## Maximum atomic spin moment, formation energy, volume per atom and band gap on the k-point mesh of crystals that contain fluorine

This report covers 10 crystals that contain fluorine. Their maximum atomic spin moment, formation energy, volume per atom and band gap on the k-point mesh were obtained from PBE+U calculations carried out with VASP 6.6.1. Gaps under 0.1 eV are given as zero.

\begin{tabular}{lrrrrr}
\hline
crystal & structure & max. spin moment of an atom (μB) & formation energy (eV/atom) & volume per atom (Å³) & gap on the k-point mesh (eV) \\
\hline
Ba3VF10 & Cmcm & 1.04 & -3.784 & 15.7 & 2.60 \\
Li3CrF6 & P-4n2 & 2.92 & -3.138 & 10.4 & 4.14 \\
K3MgNi2F9 & P4/mmm & 1.85 & -2.969 & 13.4 & 4.70 \\
KMn2CdF7 & Imma & 4.67 & -2.847 & 15.0 & 1.86 \\
AlCo2F9 & C2 & 3.25 & -2.739 & 13.4 & 2.03 \\
Rb2Mn3AgF12 & R-3m & 3.86 & -2.726 & 16.5 & 0.48 \\
CsRb2Co2F9 & P6\_3/mmc & 3.23 & -2.623 & 17.8 & 1.77 \\
RbZn3CoF9 & P1 & 2.80 & -2.585 & 18.7 & 2.70 \\
CsCrPdF6 & Imma & 2.87 & -2.565 & 17.3 & 0.54 \\
KTl2NiF6 & C2/m & 2.33 & -2.242 & 18.4 & 1.72 \\
\hline
\end{tabular}

The largest volume per atom belongs to RbZn3CoF9 (18.7 Å³), the smallest volume per atom to Li3CrF6 (10.4 Å³). The formation energy and the volume per atom broadly move together here. Where the formation energy is higher, the volume per atom is mostly larger too. An example that breaks the trend is AlCo2F9, which has a higher formation energy than Ba3VF10 (-2.739 eV/atom and -3.784 eV/atom) but a volume per atom that is smaller (13.4 Å³ and 15.7 Å³).